Computed ionisation energy, electron affinity and band gap in films with (100) faces

The table below lists the ionisation energy, electron affinity and band gap of 15 films with (100) faces, which I calculated with AM05 in SIESTA. I used structures that had been relaxed beforehand with PBEsol.

| crystal | crystal structure | film | ionisation energy (eV) | electron affinity (eV) | band gap (eV) |
|---|---|---|---|---|---|
| SiO2(100) | rutile | 14.7 Å | 8.43 | 3.963 | 4.470 |
| ZrHfO4(100) | Cmmm | 6.8 Å | 7.14 | 3.191 | 3.949 |
| HfTiO4(100) | P2_1 | 14.6 Å | 7.14 | 4.841 | 2.296 |
| HfO2(100) | Pca2_1 | 7.8 Å | 7.02 | 2.943 | 4.079 |
| NbMnO4(100) | I-4m2 | 3.9 Å | 6.14 | 5.210 | 0.925 |
| MgZn2S3(100) | I-4m2 | 5.8 Å | 5.92 | 3.251 | 2.670 |
| ZnSiN2(100) | Pna2_1 | 7.9 Å | 5.53 | 3.323 | 2.203 |
| Cd3Te2Se(100) | I-4m2 | 9.0 Å | 5.24 | 3.711 | 1.528 |
| GaIn2As3(100) | Imm2 | 4.2 Å | 5.01 | 3.323 | 1.687 |
| MgGeN2(100) | Pna2_1 | 5.5 Å | 4.71 | 3.096 | 1.615 |
| BaCaZr2O6(100) | Imm2 | 5.8 Å | 4.59 | 0.636 | 3.951 |
| SiGe(100) | C2/c | 9.6 Å, H-capped | 4.50 | 3.364 | 1.140 |
| AlGaInSb3(100) | Imm2 | 8.9 Å | 4.45 | 3.713 | 0.736 |
| Ba2Mn2Se2OF2(100) | I4/mmm | 4.2 Å | 3.81 | 3.331 | 0.482 |
| Sr2Zn2AsPF2(100) | – | 8 Å, P at the surface | 3.25 | 1.787 | 1.463 |

The ionisation energy ranged from 3.25 eV for Sr2Zn2AsPF2(100) up to 8.43 eV for SiO2(100). Crystals with a larger band gap mostly had a higher ionisation energy as well.

This did not hold for BaCaZr2O6(100) compared with NbMnO4(100). With a larger band gap of 3.951 eV against 0.925 eV, BaCaZr2O6(100) still had a lower ionisation energy, 4.59 eV against 6.14 eV. A close pair in band gap was ZrHfO4(100) and BaCaZr2O6(100), at 3.949 eV and 3.951 eV. Their ionisation energy was not close at all: 7.14 eV and 4.59 eV.